Computed maximum shift of a host atom and outward shift of the neighbours for a set of oxygen vacancies

The maximum shift of a host atom and outward shift of the neighbours given below for 13 oxygen vacancies were obtained from MACE-MPA-0 calculations performed with MACE.

| crystal | crystal structure | defect | max. shift of a host atom (Å) | mean outward shift of neighbours (Å) |
|---|---|---|---|---|
| Ir3WO8 | Cmmm | O vacancy (site 1 of 3), cell of 23 atoms | 0.6 | -0.38 |
| Si2GeO6 | C2 | O vacancy (site 1 of 3), cell of 35 atoms | 0.5 | -0.30 |
| Ba2ZnHgO4 | P4/mmm | O vacancy (5-fold site), +2% biaxial strain in the (001) plane, cell of 31 atoms | 0.4 | -0.18 |
| SiGeO4 | P-42_1m | O vacancy (next to 2 Ge and 1 Si), cell of 23 atoms | 0.7 | -0.18 |
| ZrSi3O8 | P3 | O vacancy (site 4 of 4), cell of 35 atoms | 0.3 | -0.18 |
| MgV2O6 | C2/m | O vacancy (5-fold site), cell of 26 atoms | 0.3 | -0.06 |
| GeSnO4 | Cmmm | O vacancy (next to 1 Ge and 2 Sn), cell of 23 atoms | 0.2 | -0.06 |
| ZrHfO4 | P-4m2 | O vacancy (10-fold site), +2.4% biaxial strain in the (001) plane, cell of 47 atoms | 0.2 | -0.02 |
| SrSb2O6 | P-31m | O vacancy, cell of 26 atoms | 0.2 | -0.01 |
| ZrO2 | P2_1/c | O vacancy (3-fold site), cell of 23 atoms | 0.1 | 0.06 |
| KTaO3 | cubic perovskite | O vacancy, cell of 39 atoms | 0.1 | 0.09 |
| HfTiO4 | C2/m | O vacancy (site 1 of 4), cell of 35 atoms | 0.2 | 0.16 |
| TiO2 | C222_1 | O vacancy (site 1 of 3), cell of 35 atoms | 0.4 | 0.19 |

As a rule, though not in every case, the maximum shift of a host atom is smaller for crystals whose outward shift of the neighbours is larger. A comparison of the O vacancy in TiO2 and the O vacancy in GeSnO4 runs against this tendency. The O vacancy in TiO2 has the larger outward shift of the neighbours of the two (0.19 Å against -0.06 Å), while its maximum shift of a host atom (0.4 Å) is larger than that of the O vacancy in GeSnO4 (0.2 Å). Of the crystals listed, 3 contain silicon. Their outward shift of the neighbours averages -0.22 Å, whereas the remaining crystals average -0.02 Å. Across the table, the outward shift of the neighbours is largest for the O vacancy in TiO2 (0.19 Å) and smallest for the O vacancy in Ir3WO8 (-0.38 Å).